Below are 10 iodine-doped crystals. Their distance to the site's neighbours and maximum gap near the Fermi level were calculated using rev-vdW-DF2 as implemented in VASP.

\begin{tabular}{lrrrr}
\hline
crystal & crystal structure & defect & mean distance to neighbours (Å) & max. gap near the Fermi level (eV) \\
\hline
W4TeSe7 & P3m1 & I-doped, cell of 36 atoms & 2.8135 & 0.55 \\
WMoTe2Se2 & P-6m2 & I-doped, cell of 24 atoms & 2.8001 & 0.49 \\
Bi2Te3 & R-3m & I-doped, cell of 35 atoms & 3.2765 & 0.36 \\
GeBi4Te7 & P-3m1 & I-doped, cell of 36 atoms & 3.4144 & 0.30 \\
Mo4Te5Se3 & Pm & I-doped, cell of 24 atoms & 2.7663 & 0.58 \\
GeSnSe2 & Pmn2\_1 & I-doped, cell of 32 atoms & 3.1707 & 0.36 \\
WMo3S8 & Pmm2 & I-doped, cell of 24 atoms & 2.8037 & 0.49 \\
ScSnSbTe4 & R3m & I-doped, cell of 28 atoms & 3.2675 & 0.36 \\
Ga2SeS & R3m & I-doped, cell of 28 atoms & 2.7813 & 0.92 \\
ZrHf3Se5S3 & Cm & I-doped, cell of 24 atoms & 2.9433 & 0.38 \\
\hline
\end{tabular}

At the top end, I-doped Ga2SeS reaches a maximum gap near the Fermi level of 0.92 eV, and at the bottom end I-doped GeBi4Te7 has 0.30 eV. Crystals with a larger maximum gap near the Fermi level tend to have a smaller distance to the site's neighbours.

Not every pair fits. I-doped W4TeSe7 has a maximum gap near the Fermi level of 0.55 eV and I-doped WMoTe2Se2 one of 0.49 eV, yet the distance to the site's neighbours of I-doped W4TeSe7 (2.8135 Å) is larger than that of I-doped WMoTe2Se2 (2.8001 Å). The mean maximum gap near the Fermi level is 0.55 eV for the 6 crystals that contain selenium and 0.38 eV for the others.